## Calculated minimum direct gaps of crystals that contain selenium

For 13 crystals that contain selenium, I calculated the minimum direct gaps with PBEsol in GPAW. The results are in the table below. For the structures themselves, I relied on an earlier relaxation with r2SCAN. I should add that the mean atomic mass comes from the formula, not from the calculations. Whether each of these crystals can be made is not something these calculations reveal, and a number of them exist only on paper.

```
crystal     structure  minimum direct gap (eV)  mean atomic mass (u)
Ge6Te3Se2S       C2/m                      0.2                    84
Pb5Se3S2         C2/m                      0.3                   134
Ca3SnSe4         Pmmm                      1.4                    69
K2Sn2Se5         C2/c                      1.1                    79
MgCd2Se3           Cc                      1.1                    81
ZnCdSeS          Pmm2                      0.9                    72
BeAg2SnSe4        I-4                      0.4                    82
BaMgSe2O7        Ama2                      0.6                    39
TaCu3Se2S2       Cmm2                      2.1                    74
AlAgSe2      P6_3/mmc                      1.0                    73
MgZnSe2           R3m                      1.5                    62
Pb3Se2S          C2/m                      0.4                   135
Pb4Se3S          Pmmm                      0.2                   137
```

Averaged over the 3 crystals that contain lead, the minimum direct gap is 0.3 eV. For the remaining crystals it is 1.0 eV. Crystals with a larger minimum direct gap tend, on the whole, to have a lower mean atomic mass. For TaCu3Se2S2 and BaMgSe2O7 the tendency is reversed. The minimum direct gap is 2.1 eV for TaCu3Se2S2 and 0.6 eV for BaMgSe2O7, while the mean atomic mass is 74 u and 39 u, so that the mean atomic mass of TaCu3Se2S2 is higher despite its larger minimum direct gap.